Calculations with PBE in VASP 6.6.1 were made for 15 single layers that contain tellurium, and the mean nearest-neighbour distance and density of states near the Fermi level obtained from them are listed below.

\begin{tabular}{lrr}
\hline
crystal & mean nearest-neighbour distance (Å) & DOS within 0.2 eV of the Fermi level (states/eV per atom) \\
\hline
Ta2Te2C & 2.495 & 0.20 \\
ZrPtTe2S2 & 2.553 & 0.30 \\
Mo4Te7S & 2.687 & 0.30 \\
ReMoTe4 & 2.707 & 0.37 \\
TiMo3Te4Se4 & 2.625 & 0.39 \\
TiTeS & 2.540 & 0.41 \\
TiTeSe & 2.658 & 0.43 \\
NbCrTe4 & 2.734 & 0.44 \\
NbGaTe2Se2 & 2.624 & 0.48 \\
ReWTe2S2 & 2.509 & 0.49 \\
TiMoTe4 & 2.756 & 0.72 \\
HfWTe4 & 2.796 & 0.75 \\
TaNbTe2Se2 & 2.677 & 0.78 \\
Nb3TeS5 & 2.522 & 0.92 \\
Ni2TeSe & 2.367 & 0.97 \\
\hline
\end{tabular}

Among the crystals of the table, Ni2TeSe had the highest density of states near the Fermi level, at 0.97 states/eV per atom, and Ta2Te2C the lowest, at 0.20 states/eV per atom. Between the mean nearest-neighbour distance and the density of states near the Fermi level, no clear relation could be made out for these crystals. The crystals ReWTe2S2 and Nb3TeS5 had nearly the same mean nearest-neighbour distance, 2.509 Å and 2.522 Å, but clearly different values of the density of states near the Fermi level: 0.49 states/eV per atom and 0.92 states/eV per atom.